Results for crystals that contain silicon: minimum optical phonon frequency, effective electron mass and electronic permittivity

The table below lists minimum optical phonon frequency, effective electron mass and electronic permittivity for 7 crystals that contain silicon, all calculated with PBEsol in the unnamed code.

\begin{tabular}{lrrr}
\hline
crystal & min. optical phonon at Γ (cm⁻¹) & electron mass (mₑ) & electronic relative permittivity \\
\hline
Al2SiGeO7 (Cm) & -46.07 & 0.44 & 3.239 \\
LiCdAgSiS4 (I-4) & 47.18 & 0.25 & 5.776 \\
Cs2SiF6 (Fm-3m) & 61.08 & 0.50 & 2.055 \\
HfZn2SiO6 (R3) & 61.13 & 0.36 & 4.554 \\
SiGeO4 (P2) & 62.13 & 0.51 & 2.816 \\
CaCdSi2O6 (C2/c) & 74.60 & 0.42 & 3.292 \\
BaNa2SiS4 (I-42m) & 75.59 & 0.48 & 4.411 \\
\hline
\end{tabular}

On the whole, a crystal with a higher electronic permittivity usually has a smaller effective electron mass. Look at SiGeO4 and Cs2SiF6 to see that the rule is not strict: SiGeO4 has a higher electronic permittivity (2.816 against 2.055), but a larger effective electron mass (0.51 mₑ against 0.50 mₑ). At one end of the effective electron mass range we find SiGeO4 with 0.51 mₑ, and at the other end LiCdAgSiS4 with 0.25 mₑ.

Keep in mind that the table lists imaginary frequencies as negative numbers. If one shows up, the structure is not stable as it stands.